The following table gives calculated values for 9 sheets that contain chromium: the layer spacing, maximum atomic spin moment and energy above the bulk, obtained with r2SCAN+rVV10 in the unnamed code.

```json
[
  {"crystal": "CrTe2", "layer spacing (Å)": 6.17, "max. spin moment of an atom (μB)": 3.0, "energy above the bulk (J/m²)": 0.50},
  {"crystal": "CrSiTe3", "layer spacing (Å)": 6.99, "max. spin moment of an atom (μB)": 3.2, "energy above the bulk (J/m²)": 0.29},
  {"crystal": "MnCrAl2Cl4O4", "layer spacing (Å)": 7.80, "max. spin moment of an atom (μB)": 3.3, "energy above the bulk (J/m²)": 0.25},
  {"crystal": "CrH2O2", "layer spacing (Å)": 5.53, "max. spin moment of an atom (μB)": 3.0, "energy above the bulk (J/m²)": 0.89},
  {"crystal": "CrClO", "layer spacing (Å)": 7.71, "max. spin moment of an atom (μB)": 2.4, "energy above the bulk (J/m²)": 0.25},
  {"crystal": "VCrP2Se8", "layer spacing (Å)": 6.47, "max. spin moment of an atom (μB)": 2.9, "energy above the bulk (J/m²)": 0.29},
  {"crystal": "CrCl3", "layer spacing (Å)": 5.77, "max. spin moment of an atom (μB)": 2.7, "energy above the bulk (J/m²)": 0.22},
  {"crystal": "CrBr2", "layer spacing (Å)": 6.21, "max. spin moment of an atom (μB)": 3.6, "energy above the bulk (J/m²)": 0.21},
  {"crystal": "CrSBr", "layer spacing (Å)": 8.00, "max. spin moment of an atom (μB)": 2.8, "energy above the bulk (J/m²)": 0.25}
]
```

The layer spacing does not rise or fall with the maximum atomic spin moment in any consistent manner here. No crystal in the table has a maximum atomic spin moment above that of CrBr2, which is 3.6 μB, and none has one below that of CrClO, which is 2.4 μB.